Calculated formation energy and maximum atomic spin moment of crystals of three elements

The table below lists the formation energy and maximum atomic spin moment of 14 crystals of three elements, calculated with PBE in VASP 6.6.1. The values of the mean atomic mass derive from the formula of each crystal, not from the calculations.

```
crystal     structure  formation energy (eV/atom)  max. spin moment of an atom (μB)  mean atomic mass (u)
Ti3CoB8        P6/mmm                       −0.81                              0.00                    24
Cs2CoS2          Ibam                       −0.76                              2.22                    78
GdGaGe          P-6m2                       −0.63                              6.77                   100
HfCo3B2          R-3m                       −0.60                              0.00                    63
Hf2Ni3Ge     P6_3/mmc                       −0.55                              0.00                   101
Ca6Mn2Sn7        C2/m                       −0.47                              3.51                    79
CaCo3Si6         Cmcm                       −0.43                              0.00                    39
Lu3Co6Ge2       Im-3m                       −0.42                              0.69                    93
LuNiSn4          Cmmm                       −0.29                              0.00                   118
Ti13Cr8Al9        R3m                       −0.12                              3.02                    43
CrFeAs          P-62m                       −0.10                              2.53                    61
Fe4Co3Pd       P4/mmm                        0.00                              2.84                    63
MgCo3C2        P6_422                        0.06                              0.00                    38
K2Mn5Sn3       I4/mmm                        0.11                              3.59                    71
```

The 7 crystals that contain cobalt have a mean maximum atomic spin moment of 0.82 μB, compared with 2.77 μB for the remainder. A comparison of the formation energy with the maximum atomic spin moment reveals no clear trend for the crystals listed.